### Band gaps for a set of crystals that contain chlorine

Listed here are 11 crystals that contain chlorine together with their band gaps. The calculations used rSCAN as implemented in GPAW. Before these calculations, all structures had been relaxed with PBEsol. Only the mean atomic mass is not calculated. It is fixed by the formula.

```
crystal	structure	band gap (eV)	mean atomic mass (u)
NaCl	rock salt	5.91	29.2
BaCl2	Pnma	5.50	69.4
Cs5Br2Cl3	Cmmm	5.40	93.1
SrCl2	P-62m	5.36	52.8
BaSr2Cl6	P-6	5.05	58.4
BaCl2	P-62m	5.02	69.4
Na2HCl	P4/mmm	3.96	20.6
Cs4HfSnCl12	R-3m	3.47	69.7
NaAgCl2	R-3m	3.11	50.4
Rb2InAgCl6	Fm-3m	1.39	60.6
K2InAgCl6	Fm-3m	1.38	51.4
```

NaCl and K2InAgCl6 mark the two ends of the range in band gap, with 5.91 eV and 1.38 eV. Sorting the table by band gap leaves the mean atomic mass without any clear pattern.

Similar band gaps (5.40 eV for Cs5Br2Cl3, 5.36 eV for SrCl2) do not bring similar mean atomic masses here: 93.1 u against 52.8 u. For the 3 entries that contain silver, the mean band gap comes to 1.96 eV, while the rest come to 4.96 eV.